Comparing minimum direct gaps in crystals of space group I4mm

The table below collects the minimum direct gaps for 10 crystals of space group I4mm, computed with LAK in VASP 6.6.1. Before any of these calculations, the crystal structures had been relaxed with PBEsol, which is another method. Unlike the other columns, the mean atomic mass follows from the formula alone.

```
crystal    mean atomic mass (u)  minimum direct gap (eV)
Sr3ZrHfO7                 53.71                      4.3
SrLaGaO4                  51.46                      4.2
Ba3ZrHfO7                 66.14                      4.1
LaMgScO4                  38.88                      3.5
ZrTiPb2O6                 64.95                      3.2
WGeO5                     48.07                      2.9
WSnO5                     54.65                      2.8
LaScCdO4                  51.47                      2.2
WPbO5                     67.29                      1.3
TiWO5                     44.53                      1.2
```

- Sorting these crystals by mean atomic mass tells us nothing clear about their minimum direct gap.
- Similar mean atomic mass doesn't mean similar minimum direct gap, as Sr3ZrHfO7 (53.71 u) and WSnO5 (54.65 u) show with a minimum direct gap of 4.3 eV and 2.8 eV respectively.
- Here's one grouping: 4 crystals that contain tungsten, with a mean minimum direct gap of 2.0 eV, and the others, with a mean of 3.6 eV.
- If we look down the minimum direct gap column, Sr3ZrHfO7 has the largest minimum direct gap, 4.3 eV, while TiWO5 has the smallest minimum direct gap, 1.2 eV.